For 7 crystals of space group R-3m we calculated the shear modulus, elastic constant C33, density and Poisson's ratio with PBEsol, using VASP, and collected the results in the table below.

```
crystal     shear modulus (GPa)  C33 (GPa)  density (g/cm³)  Poisson's ratio
Li4BrN                       28         74              2.5             0.22
NaSbS2                       28         65              3.9             0.25
Ba2SbCl                      13         22              4.7             0.26
ZrTiN2                      170        466              6.6             0.24
AlGa3Ag4O8                   52        452              7.1             0.35
ZrHfO4                      116        358              8.6             0.31
SrHfN2                      124        365              8.7             0.21
```

Across the table, a higher shear modulus tends to go with a higher density. ZrTiN2 and ZrHfO4 go against this tendency. ZrTiN2 has the higher shear modulus of the two (170 GPa against 116 GPa), yet its density (6.6 g/cm³) is lower than that of ZrHfO4 (8.6 g/cm³). SrHfN2 has the highest density in the table, at 8.7 g/cm³. The lowest density belongs to Li4BrN, at 2.5 g/cm³.